### Calculated longitudinal speed of sound and electron mean free path at 300 K for crystals that contain gold

This table covers 10 crystals that contain gold. Listed are longitudinal speed of sound and electron mean free path at 300 K, calculated at the PBEsol level with the unnamed plane-wave code.

```
crystal                longitudinal speed of sound (km/s)  electron mean free path at 300 K (nm)
Ni3AuSn2 (P6/mmm)                                    4.48                                     16
InCu4Au (F-43m)                                      4.17                                     10
AlGaAu (half-Heusler)                                4.00                                     14
AuPd (P4/mmm)                                        3.99                                     40
InAuPd2 (P-3m1)                                      3.81                                     15
In2AuPd2 (P3m1)                                      3.77                                     11
InNiAu2 (P4/mmm)                                     3.70                                      6
CdAg2Au (P-3m1)                                      3.54                                     28
InAg2Au (P-3m1)                                      3.29                                     16
In2Au (antifluorite)                                 3.14                                     15
```

Knowing electron mean free path at 300 K gives no clear indication of longitudinal speed of sound for these crystals. At the top of the electron mean free path at 300 K range is AuPd with 40 nm. At the bottom is InNiAu2 with 6 nm.